Calculated mean nearest-neighbour distance, density and band gap of crystals that contain sulfur

Calculated mean nearest-neighbour distance, density and band gap are given for 7 crystals that contain sulfur. The calculations used r2SCAN+D3(BJ)-ATM and were run in the unnamed code.

\begin{tabular}{lrrrr}
\hline
crystal & structure & mean nearest-neighbour distance (Å) & density (g/cm³) & band gap (eV) \\
\hline
ReMo3Se3S5 & P3m1 & 2.441 & 6.30 & 0.0 \\
WSnS4 & P-6m2 & 2.496 & 5.87 & 0.2 \\
HfNb2SnS8 & P3m1 & 2.514 & 4.82 & 0.0 \\
BaSnS2 & P2\_1/c & 2.698 & 4.58 & 2.0 \\
ZrNb2SnS8 & P3m1 & 2.520 & 4.24 & 0.0 \\
TiNb2SnS8 & P3m1 & 2.483 & 4.12 & 0.0 \\
AlCuS2 & P6\_3/mmc & 2.195 & 3.51 & 1.7 \\
\hline
\end{tabular}

At the upper end of the mean nearest-neighbour distance range is BaSnS2 with 2.698 Å. At the lower end is AlCuS2 with 2.195 Å. Within this set, the density does not follow the mean nearest-neighbour distance in any evident way. Along the series TiNb2SnS8 2.483 Å, ZrNb2SnS8 2.520 Å, HfNb2SnS8 2.514 Å, the mean nearest-neighbour distance rises at some steps and falls at others. The mean nearest-neighbour distance of WSnS4 (2.496 Å) is close to that of TiNb2SnS8 (2.483 Å), while their densities differ markedly: 5.87 g/cm³ against 4.12 g/cm³. Not all of these crystals are known to be obtainable, and calculations of this kind cannot settle this. Some exist only on paper.